## Films that contain aluminium compared by density of states near the Fermi level and work function

For 14 films that contain aluminium, the table gives density of states near the Fermi level and work function. Everything in it was computed with PBE in CP2K 2026.2. For the geometries, I used structures that had already been relaxed with PBEsol, a different method.

```
crystal            crystal structure                    film  DOS within 0.2 eV of the Fermi level (states/eV per atom)  work function (eV)
Ti4Al2CN(10-10)                P-3m1                  10.4 Å                                                      0.708                3.47
MgAl2Cu(001)                    Cmcm                   7.0 Å                                                      0.398                3.90
CaYAl4Si4(11-20)                   –   8 Å, Y at the surface                                                      0.464                4.11
AlGaCo(001)                        –  8 Å, Ga at the surface                                                      0.417                4.13
TiNbAl2Ru4(10-10)               R-3m                   5.0 Å                                                      0.757                4.23
NbAl2Ni(100)                   I-4m2                   5.7 Å                                                      0.734                4.38
Al3NiCu(11-20)                  P3m1                   4.1 Å                                                      0.480                4.55
AlPt(001)                      P2_13                   9.7 Å                                                      0.320                4.55
AlNi(10-10)                     R-3m                   3.9 Å                                                      0.696                4.56
TaMn2Al(110)                 Heusler                   8.4 Å                                                      0.843                4.67
AlGaNi2(110)                       –  8 Å, Ga at the surface                                                      0.528                4.74
AlCo(110)                  CsCl type                   4.0 Å                                                      1.490                4.80
Al3NiRu2(100)                   Cmmm                   8.2 Å                                                      0.625                4.90
Al3CoNi2(100)                   Cmmm                   8.1 Å                                                      0.443                4.95
```

I don't see any clear relation between the density of states near the Fermi level and the work function in this table. AlCo(110) has the highest density of states near the Fermi level in the table (1.490 states/eV per atom), and AlPt(001) has the lowest density of states near the Fermi level (0.320 states/eV per atom).